The table lists volume per atom and lattice parameter c for 11 crystals of space group R3c, all calculated with SevenNet-0+D3(BJ) in SevenNet.

<table>
<tr><th>crystal</th><th>volume per atom (Å³)</th><th>c (Å)</th></tr>
<tr><td>CdTiO3</td><td>11.49</td><td>13.73</td></tr>
<tr><td>NaVS3</td><td>19.55</td><td>16.42</td></tr>
<tr><td>NaNbS3</td><td>21.63</td><td>17.28</td></tr>
<tr><td>MgZrO3</td><td>11.67</td><td>14.32</td></tr>
<tr><td>ScAlO3</td><td>9.84</td><td>13.22</td></tr>
<tr><td>MgTiO3</td><td>10.29</td><td>13.79</td></tr>
<tr><td>LiNbS3</td><td>18.85</td><td>17.34</td></tr>
<tr><td>NaTaS3</td><td>21.12</td><td>17.00</td></tr>
<tr><td>AlGaO3</td><td>9.19</td><td>13.26</td></tr>
<tr><td>LiTaO3</td><td>10.59</td><td>13.84</td></tr>
<tr><td>MgSiO3</td><td>8.39</td><td>12.38</td></tr>
</table>

- Of all entries, NaNbS3 shows the largest volume per atom (21.63 Å³) and MgSiO3 the smallest (8.39 Å³).
- On the whole, crystals with a larger volume per atom also have a larger lattice parameter c, though not without exception.
- The trend fails for NaTaS3 and LiNbS3. Although the volume per atom of NaTaS3 is larger (21.12 Å³, against 18.85 Å³), its lattice parameter c is smaller, at 17.00 Å against 17.34 Å.